The table below lists the mean nearest-neighbour distance, net spin moment per atom, band gap and density of 9 crystals that contain antimony, all calculated with r2SCAN+rVV10 in VASP 6.6.1.

| crystal | mean nearest-neighbour distance (Å) | net moment per atom (μB) | band gap (eV) | density (g/cm³) |
|---|---|---|---|---|
| CrSb2F12 (P-1) | 1.9104 | 0.267 | 0.5 | 4.46 |
| MnSb2F12 (P-1) | 1.9117 | 0.333 | 2.4 | 4.46 |
| MnSb2S4 (C2/m) | 2.5109 | 0.714 | 1.0 | 4.32 |
| EuRu4Sb12 (Im-3) | 2.6761 | 0.368 | 0.0 | 8.29 |
| CrSb2 (Pnn2) | 2.7198 | 0.000 | 0.0 | 7.06 |
| Cr2SbTe (P-6m2) | 2.7940 | 1.754 | 0.0 | 6.65 |
| LiYbRhSb (F-43m) | 2.8469 | 0.000 | 0.0 | 9.46 |
| TmSb (zinc blende) | 2.9874 | 1.000 | 0.0 | 5.88 |
| KMnSb (P4/nmm) | 3.0358 | 0.000 | 1.2 | 4.11 |

We find no clear connection between the band gap and the net spin moment per atom of these crystals.